Collected below are the volumes per atom of 14 crystals of three elements, obtained from r2SCAN calculations carried out with VASP. Only the mean atomic mass is independent of the calculations. It is obtained from the formula of each crystal.

| crystal | structure | mean atomic mass (u) | volume per atom (Å³) |
|---|---|---|---|
| Hg3Te2Se | Imm2 | 156 | 33.533 |
| AuTeI | P2_1/c | 150 | 35.100 |
| ZrSiC2 | Pm | 36 | 12.627 |
| ZrHfO4 | Pban | 56 | 11.122 |
| Al2Pt9Ge | P-3m1 | 157 | 14.878 |
| AlIn4Sb5 | I-4m2 | 110 | 34.012 |
| TaNbAl6 | C2/m | 54 | 15.665 |
| NaTlSe2 | I-4m2 | 96 | 26.237 |
| InPd12Pb3 | Im-3m | 126 | 16.735 |
| V3B2C | Amm2 | 31 | 9.752 |
| GaAlN2 | P4/mmm | 31 | 8.844 |
| CaCuH3 | cubic perovskite | 21 | 9.295 |
| TaNbGe2 | R-3m | 105 | 18.067 |
| NbBC2 | P3m1 | 32 | 10.328 |

Where the volume per atom is larger, the mean atomic mass is usually higher too. The tendency is not without exceptions. Thus AlIn4Sb5 has a larger volume per atom than Al2Pt9Ge (34.012 Å³ against 14.878 Å³), yet its mean atomic mass is lower: 110 u compared with 157 u. At the upper end of the volume per atom values stands AuTeI with 35.100 Å³. The lower end is held by GaAlN2, with 8.844 Å³. Taken together, the 3 crystals that contain carbon reach a mean volume per atom of 10.902 Å³. For the remaining crystals the mean is 20.317 Å³.